# Maximum gap near the Fermi level and change in volume per atom of point defects in crystals that contain tin: calculated values

We calculated the maximum gap near the Fermi level and change in volume per atom of 15 point defects in crystals that contain tin with r2SCAN+D3(BJ), using VASP, and collected the results in the table below.

| crystal | crystal structure | defect | max. gap near the Fermi level (eV) | change in volume (%) |
|---|---|---|---|---|
| HfSnSe3S | P3m1 | Cl-doped, cell of 24 atoms | 0.5 | 1.4 |
| HfSnS4 | P-3m1 | Zr-doped, cell of 24 atoms | 1.3 | 0.2 |
| SnSeS | P3m1 | 20% In | 0.6 | -0.5 |
| Hf2SnS6 | P-3m1 | Cl-doped, cell of 36 atoms | 1.3 | -0.3 |
| PtSnSe3S | Pm | 12.5% Al | 0.5 | -2.4 |
| SnC | P3m1 | Sb-doped, cell of 30 atoms | 0.9 | 0.6 |
| Sn2Se3S | Pc | 25% Sb | 0.2 | 1.1 |
| SnS2 | CdI2 type | Ge-doped, cell of 27 atoms | 1.7 | -1.4 |
| Sn2SeS3 | P3m1 | 5.56% I | 0.7 | 2.9 |
| Sn4SeS7 | Cm | 7.14% As | 0.6 | 0.3 |
| ZnSn7O8 | Pmm2 | 6.25% N | 0.5 | -1.4 |
| GeSnS4 | P3m1 | 6.25% Cl | 0.8 | 1.1 |
| ZrSn3Se8 | P-3m1 | 12.5% I | 0.5 | 7.1 |
| Sn3Se4S2 | Cm | I-doped, cell of 27 atoms | 1.0 | 4.4 |
| SnSe2 | CdI2 type | Cl-doped, cell of 27 atoms | 1.0 | 0.6 |

The values gave no indication of a clear link between the change in volume per atom and the maximum gap near the Fermi level. Averaged over the 9 crystals that contain selenium, the maximum gap near the Fermi level was 0.6 eV. The remaining crystals averaged 1.1 eV. Among these crystals, the maximum gap near the Fermi level was largest for Ge-doped SnS2, with 1.7 eV, and smallest for Sn2Se3S with 25% Sb, with 0.2 eV.